Below are defect formation energy and density of states near the Fermi level of 13 carbon interstitials, calculated with PBEsol using VASP 6.6.1.

```json
[
  {"crystal": "W3MoSi8", "crystal structure": "P2/m", "defect": "C interstitial, cell of 25 atoms", "defect formation energy (eV)": 4.44, "DOS within 0.4 eV of the Fermi level (states/eV per atom)": 0.164},
  {"crystal": "TiO", "crystal structure": "P-62m", "defect": "C interstitial, cell of 37 atoms", "defect formation energy (eV)": 1.42, "DOS within 0.4 eV of the Fermi level (states/eV per atom)": 0.166},
  {"crystal": "TiC", "crystal structure": "R-3m", "defect": "C interstitial, +3% biaxial strain in the (111) plane, cell of 33 atoms", "defect formation energy (eV)": 2.40, "DOS within 0.4 eV of the Fermi level (states/eV per atom)": 0.199},
  {"crystal": "YC6", "crystal structure": "P6_3/mmc", "defect": "C interstitial, cell of 43 atoms", "defect formation energy (eV)": 2.61, "DOS within 0.4 eV of the Fermi level (states/eV per atom)": 0.202},
  {"crystal": "ZrTaC2", "crystal structure": "C2/m", "defect": "C interstitial, cell of 33 atoms", "defect formation energy (eV)": 4.03, "DOS within 0.4 eV of the Fermi level (states/eV per atom)": 0.254},
  {"crystal": "Ca4In2N", "crystal structure": "I4_1/amd", "defect": "C interstitial, cell of 29 atoms", "defect formation energy (eV)": 2.24, "DOS within 0.4 eV of the Fermi level (states/eV per atom)": 0.375},
  {"crystal": "W2C", "crystal structure": "Pbcn", "defect": "C interstitial, cell of 25 atoms", "defect formation energy (eV)": 1.87, "DOS within 0.4 eV of the Fermi level (states/eV per atom)": 0.490},
  {"crystal": "Ti2C", "crystal structure": "Fd-3m", "defect": "C interstitial, cell of 25 atoms", "defect formation energy (eV)": -1.94, "DOS within 0.4 eV of the Fermi level (states/eV per atom)": 0.515},
  {"crystal": "ZrTiH2", "crystal structure": "Pmmm", "defect": "C interstitial, cell of 33 atoms", "defect formation energy (eV)": -0.57, "DOS within 0.4 eV of the Fermi level (states/eV per atom)": 0.527},
  {"crystal": "WMo5", "crystal structure": "P4/mmm", "defect": "C interstitial, cell of 25 atoms", "defect formation energy (eV)": 1.80, "DOS within 0.4 eV of the Fermi level (states/eV per atom)": 0.648},
  {"crystal": "Ba3Au2", "crystal structure": "R-3", "defect": "C interstitial, cell of 31 atoms", "defect formation energy (eV)": 2.00, "DOS within 0.4 eV of the Fermi level (states/eV per atom)": 0.786},
  {"crystal": "CsO2", "crystal structure": "I4/mmm", "defect": "C interstitial, −2% biaxial strain in the (001) plane, cell of 25 atoms", "defect formation energy (eV)": -4.36, "DOS within 0.4 eV of the Fermi level (states/eV per atom)": 0.797},
  {"crystal": "Zr2Al", "crystal structure": "I4/mcm", "defect": "C interstitial, −0.8% biaxial strain in the (001) plane, cell of 25 atoms", "defect formation energy (eV)": -0.41, "DOS within 0.4 eV of the Fermi level (states/eV per atom)": 0.960}
]
```

On the whole, density of states near the Fermi level runs against defect formation energy: where the defect formation energy is higher, the density of states near the Fermi level tends to be lower. The trend does not hold for the C interstitial in Ca4In2N and the C interstitial in TiO. Although the defect formation energy of the C interstitial in Ca4In2N is higher (2.24 eV versus 1.42 eV), its density of states near the Fermi level is higher (0.375 states/eV per atom versus 0.166 states/eV per atom).

The C interstitial in Ba3Au2 and the C interstitial in Ti2C are another exception. The C interstitial in Ba3Au2 has the higher defect formation energy (2.00 eV against -1.94 eV), yet its density of states near the Fermi level is higher, at 0.786 states/eV per atom compared with 0.515 states/eV per atom. The highest density of states near the Fermi level in the table belongs to the C interstitial in Zr2Al, at 0.960 states/eV per atom, and the lowest to the C interstitial in W3MoSi8, at 0.164 states/eV per atom. Defect energies here are for neutral defects, with atoms exchanged with the pure elements.